The following table gives calculated formation energy and lattice parameter a for 11 crystals with the cubic perovskite structure. The calculations used PET-OMat-S as implemented in UPET.

\begin{tabular}{lrr}
\hline
crystal & formation energy (eV/atom) & a (Å) \\
\hline
RbSnBr3 & -1.31 & 5.88 \\
RbGeBr3 & -1.20 & 5.58 \\
CsHgBr3 & -1.12 & 5.69 \\
CsSnI3 & -1.08 & 6.30 \\
RbHgBr3 & -1.07 & 5.65 \\
RbGeI3 & -0.89 & 5.98 \\
LaFeTe3 & -0.46 & 5.20 \\
SrAuH3 & -0.31 & 3.97 \\
BaCuH3 & -0.28 & 3.94 \\
YFeTe3 & -0.14 & 5.16 \\
ScFeTe3 & 0.12 & 5.12 \\
\hline
\end{tabular}

- CsSnI3 shows the largest lattice parameter a in the table (6.30 Å), while BaCuH3 shows the smallest lattice parameter a (3.94 Å).
- As the formation energy increases, the lattice parameter a tends to decrease.
- RbGeI3 has a higher formation energy than RbGeBr3 (-0.89 eV/atom against -1.20 eV/atom), yet its lattice parameter a is larger, at 5.98 Å against 5.58 Å.